### Defect formation energy and outward shift of the neighbours across point defects in crystals that contain indium

For 12 point defects in crystals that contain indium, defect formation energy and outward shift of the neighbours were calculated with SevenNet-l3i5, using SevenNet 0.13.0. The results are tabulated below.

| crystal | crystal structure | defect | defect formation energy (eV) | mean outward shift of neighbours (Å) |
|---|---|---|---|---|
| ScInO3 | R-3 | In vacancy, cell of 39 atoms | 7.06 | 0.18 |
| Sc4AlIn2N7 | R3m | N vacancy (site 4 of 7), cell of 41 atoms | 3.72 | 0.14 |
| InAlN2 | Cm | In vacancy (site 3 of 3), cell of 35 atoms | 5.94 | 0.09 |
| Sr11Al4In3 | Fm-3m | Sr vacancy (14-fold site), cell of 35 atoms | 0.87 | 0.04 |
| Sc2InN3 | P2_1/m | N vacancy (next to 1 In and 5 Sc), cell of 23 atoms | 3.17 | 0.03 |
| YSc4InN6 | Cmmm | N vacancy (site 1 of 4), cell of 23 atoms | 1.80 | 0.01 |
| Sc2Al2InN5 | Cm | N vacancy (next to 2 Al, 2 In and 2 Sc), cell of 29 atoms | 2.29 | 0.01 |
| Al3In3Sb4P2 | P3m1 | P vacancy (next to 4 Al), cell of 35 atoms | 2.80 | −0.03 |
| GdInN2 | R-3m | N vacancy, cell of 27 atoms | 1.88 | −0.04 |
| Ga2InSb2As | P3m1 | As-on-Sb antisite (next to 4 Ga), cell of 24 atoms | −0.24 | −0.12 |
| AlInAs2 | R3m | Al vacancy (site 1 of 2), cell of 31 atoms | 2.19 | −0.21 |
| AlGa2In3P6 | P3m1 | P vacancy (site 5 of 6), cell of 35 atoms | 1.65 | −0.27 |

The highest defect formation energy in the table belongs to the In vacancy in ScInO3 (7.06 eV), the lowest to the As-on-Sb antisite in Ga2InSb2As (−0.24 eV). Defect formation energy and outward shift of the neighbours tend to rise together: where defect formation energy is higher, outward shift of the neighbours is usually larger. The tendency does not hold for the P vacancy in Al3In3Sb4P2 and the Sr vacancy in Sr11Al4In3. Despite a higher defect formation energy (2.80 eV against 0.87 eV), the P vacancy in Al3In3Sb4P2 has a smaller outward shift of the neighbours, −0.03 Å against 0.04 Å.